**Computed density, volume per atom and formation energy for a set of crystals of space group P6_3/mcm**

Using GPAW with PBE, we calculated the density, volume per atom and formation energy of 10 crystals of space group P6_3/mcm. The table summarizes the values. The mean atomic mass in the table is not a result of the calculations. It follows directly from the formula.

```
crystal   density (g/cm³)  volume per atom (Å³)  mean atomic mass (u)  formation energy (eV/atom)
Nb5N6                7.45                 11.12                 49.87                       -1.14
Mn5Si3               6.03                 12.36                 44.87                       -0.33
Mn5Ge3               7.45                 13.72                 61.57                       -0.09
Ti3W2Si3             8.07                 15.32                 74.44                       -0.57
Mn5Sn3               7.75                 16.90                 78.85                        0.21
Ta5P6                9.72                 16.93                 99.14                       -0.58
Nb5P6                5.78                 16.98                 59.12                       -0.71
Hf5Si3              10.88                 18.63                122.09                       -0.74
Ta5As6              10.85                 18.84                123.12                       -0.20
Ta3SnS6              6.61                 21.46                 85.39                       -1.04
```

The density ranges from 5.78 g/cm³ for Nb5P6 to 10.88 g/cm³ for Hf5Si3. In most cases, a higher density goes together with a higher mean atomic mass. One exception: Ti3W2Si3 has a higher density than Ta3SnS6 (8.07 g/cm³ against 6.61 g/cm³), while the mean atomic mass of Ti3W2Si3 is lower (74.44 u against 85.39 u). Ta3SnS6 has heavier atoms than Ti3W2Si3, which on its own would raise its density. Its atoms, however, take up more room: 21.46 Å³ per atom for Ta3SnS6 against 15.32 Å³ for Ti3W2Si3. Because density is the ratio of mass to volume per atom, the volume difference decides the comparison. For Mn5Si3 6.03 g/cm³, Mn5Ge3 7.45 g/cm³, Mn5Sn3 7.75 g/cm³, where a single element moves down its group, the density goes up at each step.